Computed volume per atom and density across crystals that contain copper

For each of 8 crystals that contain copper, the volume per atom and density were calculated with PBE, using the unnamed plane-wave code, and are entered in the table.

| crystal | structure | volume per atom (Å³) | density (g/cm³) |
|---|---|---|---|
| Cs2Cu | cubic Laves | 70.03 | 2.60 |
| CuOs | Cm | 13.38 | 15.74 |
| BaCu3 | Cu3Au type | 22.04 | 6.18 |
| GaCuSe2 | I-42d | 22.62 | 5.34 |
| Sr2CuSO2 | P4/mmm | 17.46 | 4.80 |
| K4CuPb | F-43m | 42.20 | 2.80 |
| CuO | zinc blende | 11.56 | 5.71 |
| Cu2Sn | P-3m1 | 19.70 | 6.91 |

There is a general tendency here for a higher density to go with a smaller volume per atom. The trend fails for BaCu3 and Sr2CuSO2. Although the density of BaCu3 is higher (6.18 g/cm³, against 4.80 g/cm³), its volume per atom is larger, at 22.04 Å³ against 17.46 Å³. The larger volume per atom of BaCu3 would lower its density, but its average atomic mass of 81.99 u, against 50.47 u for Sr2CuSO2, more than makes up for it. Hence BaCu3 is the denser. Cu2Sn and CuO likewise break the pattern. Although the density of Cu2Sn is higher (6.91 g/cm³ against 5.71 g/cm³), its volume per atom is larger (19.70 Å³ against 11.56 Å³). Density is mean atomic mass over volume per atom. Cu2Sn takes up more room per atom than CuO, but its atoms are heavier on average (81.93 u against 39.77 u), and that is why it comes out denser. Of all entries, Cs2Cu shows the largest volume per atom (70.03 Å³) and CuO the smallest (11.56 Å³).